Here we collect 10 point defects in crystals that contain aluminium together with their distance to the site's neighbours and change in volume per atom. Every value was calculated with PBEsol, using VASP 6.6.1.

```
crystal      crystal structure                                                                defect  mean distance to neighbours (Å)  change in volume (%)
Al4C3                     R-3m  Si-doped, −1.5% biaxial strain in the (0001) plane, cell of 28 atoms                             2.21                   3.5
AlInP2                   P-4m2                                                              12.5% Pb                             2.68                   1.2
Al3Ga4As7                  R3m                                            Sn-doped, cell of 42 atoms                             2.57                   1.2
GaAlP2                     R3m                                            Ge-doped, cell of 28 atoms                             2.42                   1.0
Al2CoAg                 P4/mmm                     6.25% Ge, −2.4% biaxial strain in the (001) plane                             2.40                   0.5
AlGa3Sb2As2               Pmm2                                                                25% Ge                             2.46                   0.1
AlGaS3                     R-3                                                              12.5% Si                             2.40                  -0.1
InAlN2                    P3m1                                                              16.7% Zn                             2.01                  -2.8
AlCuSi2O6                 C2/c                                            Hg-doped, cell of 40 atoms                             2.30                  -5.6
AlCuTe2                   P3m1                                                                25% Cl                             2.75                  -7.9
```

If we sort the crystals by change in volume per atom, their distance to the site's neighbours follows no clear pattern. The change in volume per atom is largest for Si-doped Al4C3, at 3.5 %, and smallest for AlCuTe2 with 25% Cl, at -7.9 %.